# Reading a table of crystals of four elements: density of states near the Fermi level and maximum atomic spin moment

The table below lists the density of states near the Fermi level and maximum atomic spin moment of 13 crystals of four elements, all calculated with PBEsol in the unnamed code.

```
crystal             DOS within 0.2 eV of the Fermi level (states/eV per atom)  max. spin moment of an atom (μB)
LaY2TiO6 (P3m1)                                                          0.21                             0.647
K2TaRuO6 (Fm-3m)                                                         0.44                             0.729
CoNiPd4Sn2 (Pmmm)                                                        0.78                             1.090
Y2CoNiO6 (P-6m2)                                                         0.70                             1.585
MgMnMo2N4 (P-3m1)                                                        0.30                             1.729
PrBi2BrO4 (P4/mmm)                                                       1.05                             1.758
LiMnSO (P3m1)                                                            0.29                             1.880
KCrBiO3 (Imm2)                                                           0.26                             2.082
Sr2FePbO6 (I4/m)                                                         0.25                             2.509
Ba2VFeO6 (Pmm2)                                                          0.27                             2.911
FeRuSb2O6 (R3)                                                           0.63                             3.326
MnFeNi3Pd3 (Pmmm)                                                        0.68                             3.634
Mn3Cu2PtSb3 (P3m1)                                                       0.39                             3.858
```

No clear tendency links the densities of states near the Fermi level to the maximum atomic spin moments of these crystals. Splitting the table, the mean maximum atomic spin moment is 3.095 μB for the 4 crystals that contain iron and 1.706 μB for the remaining ones.